Computed density, longitudinal speed of sound, mean nearest-neighbour distance and Poisson's ratio in a set of crystals that contain magnesium

Calculations with CHGNet 0.3.0 in the chgnet package gave the density, longitudinal speed of sound, mean nearest-neighbour distance and Poisson's ratio of 8 crystals that contain magnesium, which are collected in the table.

\begin{tabular}{lrrrrr}
\hline
crystal & structure & density (g/cm³) & longitudinal speed of sound (km/s) & mean nearest-neighbour distance (Å) & Poisson's ratio \\
\hline
TmMg3 & Cu3Au type & 4.041 & 3.7 & 3.2753 & 0.356 \\
MgBe2P2 & P-3m1 & 2.404 & 4.1 & 2.3021 & 0.100 \\
MgPd3 & Cu3Au type & 9.088 & 4.2 & 2.8103 & 0.411 \\
MgBe2As2 & P-3m1 & 3.938 & 5.1 & 2.3635 & 0.430 \\
NaLiMg2V2O8 & Amm2 & 3.065 & 5.9 & 1.8396 & 0.346 \\
MgCdO2 & P4/mmm & 5.843 & 6.0 & 2.2700 & 0.351 \\
Mg2NbO3 & P-3m1 & 5.169 & 7.0 & 2.1253 & 0.409 \\
MgBe2N2 & P-3m1 & 3.020 & 10.1 & 1.8562 & 0.271 \\
\hline
\end{tabular}

The data show that a higher Poisson's ratio is usually found alongside a higher density. Compared with MgBe2As2, MgCdO2 has a higher density, 5.843 g/cm³ against 3.938 g/cm³. Its Poisson's ratio, however, is lower: 0.351 against 0.430.